# Results for crystals of space group P6_222, lattice parameter c and bulk modulus

All 6 crystals of space group P6_222 in the table were run with PET-MAD-S 1.6 in UPET 0.3.1, and the columns give lattice parameter c and bulk modulus.

```
crystal  c (Å)  bulk modulus (GPa)
MoSi2     6.58                 169
NbSi2     6.58                 162
TaGe2     6.74                 140
NbGe2     6.77                 138
MoPb2     7.58                  95
NbPb2     7.68                  92
```

Of all entries, MoSi2 shows the highest bulk modulus, 169 GPa, and NbPb2 the lowest, 92 GPa. In general, a higher bulk modulus goes with a smaller lattice parameter c in this table.